Computed Young's modulus and bulk modulus across crystals of space group R3m that contain nitrogen

Calculations with PET-MAD-S 1.6 in UPET 0.3.1 give the Young's modulus and bulk modulus of 8 crystals of space group R3m that contain nitrogen, collected in the table below.

```
crystal    Young's modulus (GPa)  bulk modulus (GPa)
TiAlCN                    480.47               273.2
HfSi4GeN8                 456.19               256.2
Ti4VC2N3                  395.21               254.9
GaAlN2                    302.68               196.2
Si2PbN4                   262.65               162.7
AlBAsN                    258.64               143.7
TaNb3VN5                  233.38               249.6
In7P3N4                   106.29                94.7
```

Where the Young's modulus is higher, the bulk modulus is mostly higher too. The tendency has exceptions, among them Si2PbN4 and TaNb3VN5. Although the Young's modulus of Si2PbN4 is higher, at 262.65 GPa against 233.38 GPa, its bulk modulus is lower: 162.7 GPa against 249.6 GPa.